Calculated formation energy, band gap and density of crystals that contain indium

The table below gives calculated values of the formation energy, band gap and density for 8 crystals that contain indium. All calculations used LDA as implemented in VASP.

\begin{tabular}{lrrrr}
\hline
crystal & structure & formation energy (eV/atom) & band gap (eV) & density (g/cm³) \\
\hline
ScAl4InN6 & Cm & -1.47 & 2.7 & 4.22 \\
InCdS2Cl & P2/m & -0.65 & 0.6 & 4.81 \\
InSbSe3 & R3m & -0.38 & 0.3 & 6.34 \\
In7BAs2P6 & Pm & -0.11 & 0.2 & 5.07 \\
InB3PN3 & Pmm2 & -0.23 & 0.1 & 3.85 \\
InSbTe3 & Amm2 & -0.06 & 0.0 & 6.51 \\
InN & WC type & 0.34 & 0.0 & 8.41 \\
InPd12Pb3 & Im-3m & -0.34 & 0.0 & 13.17 \\
\hline
\end{tabular}

Crystals with a larger band gap tend to have a lower formation energy. Exceptions do occur. In7BAs2P6 has a larger band gap than InPd12Pb3 (0.2 eV against 0.0 eV), yet its formation energy is higher (-0.11 eV/atom against -0.34 eV/atom).